## Crystals that contain tin: minimum direct gaps

The minimum direct gaps given here for 9 crystals that contain tin were obtained by calculation, using HSE06@PBE as implemented in GPAW. Before these calculations, all structures were relaxed with a different method, PBEsol. Please keep in mind that the mean atomic mass follows from the formula alone and did not come out of the calculations.

```
crystal              minimum direct gap (eV)  mean atomic mass (u)
BaSnP2O8 (P-3m1)                       5.674                 37.16
Ge3SnO8 (P2)                           3.373                 38.72
Zr3SnO8 (R-3)                          5.471                 43.36
ZrSn2N4 (R3m)                          1.991                 54.95
ZrSnN2 (Ima2)                          2.230                 59.49
SnC (P3m1)                             1.609                 65.36
ZrSnPb2O6 (P4/mmm)                     3.567                 72.03
HfGeSn2P4 (Cm)                         1.242                 76.55
Cs2Sn2I3Cl3 (P-4m2)                    0.610                 99.03
```

BaSnP2O8 has the largest minimum direct gap in this set, 5.674 eV, while Cs2Sn2I3Cl3 has the smallest, 0.610 eV. There is a tendency, with some exceptions, for the mean atomic mass to be lower in crystals where the minimum direct gap is larger. Compare ZrSnPb2O6 with ZrSn2N4. Although ZrSnPb2O6 has the larger minimum direct gap (3.567 eV, against 1.991 eV for ZrSn2N4), its mean atomic mass of 72.03 u is higher than the 54.95 u of ZrSn2N4. The mean minimum direct gap is 4.521 eV for the 4 crystals that contain oxygen and 1.536 eV for all the others.

The calculations say nothing about whether all of these crystals can be made, and a few of them exist only on paper.